**Lattice parameter a and density of crystals with the cubic perovskite structure**

The table lists lattice parameter a and density for 9 crystals with the cubic perovskite structure, calculated with PBE in VASP 6.6.1. Mean atomic masses are taken from the formulas, not from the calculations.

```
crystal  a (Å)  density (g/cm³)  mean atomic mass (u)
BeGaH3    3.64             2.82                    16
ScBS3     4.23             3.32                    30
ZrFeS3    4.41             4.72                    49
CoCuBr3   5.03             4.74                    72
InCdI3    5.97             4.75                   122
KMgPd3    4.89             5.45                    77
SrGeO3    3.86             6.01                    42
HoAlTe3   5.32             6.34                   115
PtSiPb3   5.41             8.86                   169
```

Crystals with a higher mean atomic mass mostly have a larger lattice parameter a. One exception is KMgPd3 compared with CoCuBr3: its mean atomic mass is higher (77 u against 72 u), but its lattice parameter a is smaller (4.89 Å against 5.03 Å). The largest lattice parameter a is found for InCdI3 and the smallest lattice parameter a for BeGaH3, at 5.97 Å and 3.64 Å.